Crystals of space group F-43m: Debye temperature, elastic constant C44, minimum optical phonon frequency and longitudinal speed of sound

Below are the Debye temperature, elastic constant C44, minimum optical phonon frequency and longitudinal speed of sound of 13 crystals of space group F-43m. All values were calculated with MACE-MPA-0, using MACE 0.3.16.

```
crystal      elastic Debye temperature (K)  C44 (GPa)  min. optical phonon at Γ (cm⁻¹)  longitudinal speed of sound (km/s)
BaNaNbSnO6                          538.03       77.7                           -66.69                                6.79
Ta4InTe4Se4                         163.57       18.9                            44.71                                3.09
Cd4SiSnO8                           329.87       37.2                            49.27                                5.13
Ta4AlTe4Se4                         213.40       29.9                            53.82                                3.58
AlCoMo2                             383.56       75.8                           110.33                                6.13
Sc4ZnCdO8                           511.87       76.7                           115.84                                7.01
MgAl4CuO8                           727.42      118.2                           157.41                                8.66
MnFePdSi                            354.40       75.6                           166.27                                5.24
MnCoOsSi                            426.84      124.3                           190.70                                5.57
MnAlNiSi                            470.90       88.4                           194.73                                6.07
ZnAl5O8                             773.38      137.8                           198.06                                9.09
FeCoRuSi                            500.95      125.0                           210.28                                6.70
CaMgAl4O8                           657.41       95.9                           221.21                                8.57
```

The elastic constant C44 and the Debye temperature tend to rise together. Compare MnCoOsSi with BaNaNbSnO6: the elastic constant C44 is 124.3 GPa and 77.7 GPa, so MnCoOsSi has the higher elastic constant C44. The Debye temperature of MnCoOsSi (426.84 K) is nevertheless lower than that of BaNaNbSnO6 (538.03 K). FeCoRuSi and CaMgAl4O8 deviate too: the higher elastic constant C44 belongs to FeCoRuSi (125.0 GPa, against 95.9 GPa for CaMgAl4O8), but so does the lower Debye temperature (500.95 K, against 657.41 K).

A negative entry in the phonon table denotes an imaginary frequency. Its presence shows that the structure is not stable in this form.